# Calculated volume per atom and band gap of crystals of space group P-43m

Calculations with HSE06 in the unnamed plane-wave code yield the volume per atom and band gap of 10 crystals of space group P-43m, which the table collects.

```
crystal   volume per atom (Å³)  band gap (eV)
In4BiSb3                35.886           0.00
Mg3ZnTe4                32.551           2.75
Li3VTe4                 35.996           1.84
ScB3N4                   7.723           4.22
Sn7C                    29.420           0.00
ScIn3N4                 15.183           2.09
In4Bi3Sb                37.527           0.00
ScGa3N4                 12.114           3.65
InAu4Pd7                19.559           0.00
ScAl3N4                 11.350           4.47
```

As a tendency, the band gap is smaller in those crystals whose volume per atom is larger. Compare Li3VTe4 and Sn7C: the first has the larger volume per atom, 35.996 Å³ against 29.420 Å³, but its band gap is larger, 1.84 eV against 0.00 eV. Mg3ZnTe4 and InAu4Pd7 form a second exception: Mg3ZnTe4 has the larger volume per atom (32.551 Å³ against 19.559 Å³), yet its band gap is larger (2.75 eV against 0.00 eV). Along ScB3N4 7.723 Å³, ScAl3N4 11.350 Å³, ScGa3N4 12.114 Å³, ScIn3N4 15.183 Å³, where a single element moves down its group, the volume per atom grows at every step.